The longitudinal speed of sound and transverse speed of sound given below for 11 crystals of space group Cm that contain arsenic were obtained from PET-MAD-S 1.6 calculations performed with UPET. Unlike the other columns, the mean atomic mass is obtained from the formula alone and not from the calculations.

| crystal | longitudinal speed of sound (km/s) | mean atomic mass (u) | transverse speed of sound (km/s) |
|---|---|---|---|
| B4SbAsP2 | 8.109 | 38 | 5.1 |
| Al4SbAsP2 | 5.986 | 46 | 3.4 |
| Al6GaAs6N | 5.811 | 50 | 3.3 |
| Ga4SbAsP2 | 4.943 | 67 | 2.9 |
| Mg6SbAs3 | 4.672 | 49 | 2.5 |
| Al2GaSb2As | 4.648 | 74 | 2.7 |
| Ga2In4As3P3 | 4.612 | 76 | 2.6 |
| Al5In2Sb6As | 4.273 | 84 | 2.4 |
| In4SbAsP2 | 4.132 | 90 | 2.2 |
| Ga3In3Sb2As4 | 4.065 | 91 | 2.3 |
| Ga2SnPbAs2P2 | 3.917 | 85 | 2.1 |

Across the table, the longitudinal speed of sound is highest for B4SbAsP2 (8.109 km/s) and lowest for Ga2SnPbAs2P2 (3.917 km/s). The transverse speed of sound and the longitudinal speed of sound are positively correlated in this set, in that a higher transverse speed of sound usually goes together with a higher longitudinal speed of sound.

Al2GaSb2As and Mg6SbAs3 depart from this trend: Al2GaSb2As has the higher transverse speed of sound (2.7 km/s against 2.5 km/s), yet its longitudinal speed of sound is lower (4.648 km/s against 4.672 km/s). Of the crystals listed, 4 contain indium. Their longitudinal speed of sound averages 4.271 km/s, whereas the remaining crystals average 5.441 km/s.